Shear modulus, Poisson's ratio and lattice parameter a of crystals of space group P3m1 that contain nitrogen: calculated values

Calculated values of the shear modulus, Poisson's ratio and lattice parameter a are reported here for 6 crystals of space group P3m1 that contain nitrogen. All calculations were carried out in GPAW 26.7.0 at the LDA level. No conclusion can be drawn from such calculations as to whether each of these crystals can be made, and some have been described only on paper.

| crystal | shear modulus (GPa) | Poisson's ratio | a (Å) |
|---|---|---|---|
| Al2PN | 58 | 0.295 | 3.43 |
| InBPN | 82 | 0.263 | 3.31 |
| YScAlN3 | 132 | 0.246 | 3.15 |
| ScAlInN3 | 136 | 0.252 | 3.09 |
| ScAlGaN3 | 166 | 0.233 | 3.00 |
| B2PN | 197 | 0.168 | 2.85 |

When the crystals are sorted by lattice parameter a, their order is exactly the reverse of the order by shear modulus. The lattice parameter a ranges from 2.85 Å for B2PN to 3.43 Å for Al2PN.